For 6 crystals of the CsCl type, the elastic constant C11, lattice parameter a and elastic constant C44 were calculated with r2SCAN+D3(BJ), using GPAW 26.7.0. The table collects the results. Mean atomic masses are given by the formula of each crystal and are not results of the calculations.

```
crystal,C11 (GPa),a (Å),mean atomic mass (u),C44 (GPa)
CsI,25.6,4.568,130,7.9
LiHg,52.0,3.276,104,32.8
LiAu,65.3,3.076,102,45.7
CsCl,39.4,4.099,84,11.4
LiIn,50.5,3.336,61,45.5
LiMg,40.0,3.400,16,31.3
```

Of all entries, CsI shows the largest lattice parameter a and LiAu the smallest lattice parameter a. Here the elastic constant C11 and the lattice parameter a order all crystals in exactly opposite ways.